## Computed band gap and effective electron mass across crystals that contain oxygen

The band gap and effective electron mass of 9 crystals that contain oxygen were computed in CP2K at the LDA level and are listed here. The crystal structures were relaxed beforehand with PBEsol. Of the quantities shown, the mean atomic mass is the one set by the formula alone.

```
crystal,structure,mean atomic mass (u),band gap (eV),electron mass (mₑ)
MgCdSn2O6,Pmn2_1,47.0,1.4,0.20
Si2GeO6,C222,25.0,4.5,0.68
Cd2SiGeO6,R3,42.2,1.9,0.23
Sc2CdO4,spinel,38.0,2.7,0.35
ScGa3O6,R3,35.0,3.2,0.32
MgAlGa3CdO8,R3m,35.8,2.5,0.26
ZnCr2O4,I4_1/amd,33.3,1.1,0.90
Al2AsPO8,I-4,24.0,4.6,0.75
AlGa3O6,R3,33.2,3.2,0.27
```

Crystals with a higher mean atomic mass mostly have a smaller band gap. Compare Sc2CdO4 with ZnCr2O4: the mean atomic mass is 38.0 u against 33.3 u, while the band gap is 2.7 eV against 1.1 eV, so Sc2CdO4 has the larger band gap despite the higher mean atomic mass.

ZnCr2O4 and AlGa3O6 have nearly the same mean atomic mass, 33.3 u and 33.2 u, but clearly different band gaps: 1.1 eV and 3.2 eV. The largest band gap in the table belongs to Al2AsPO8, at 4.6 eV, and the smallest to ZnCr2O4, at 1.1 eV. Averaged over the 4 crystals that contain cadmium, the band gap is 2.1 eV, against 3.3 eV for the rest.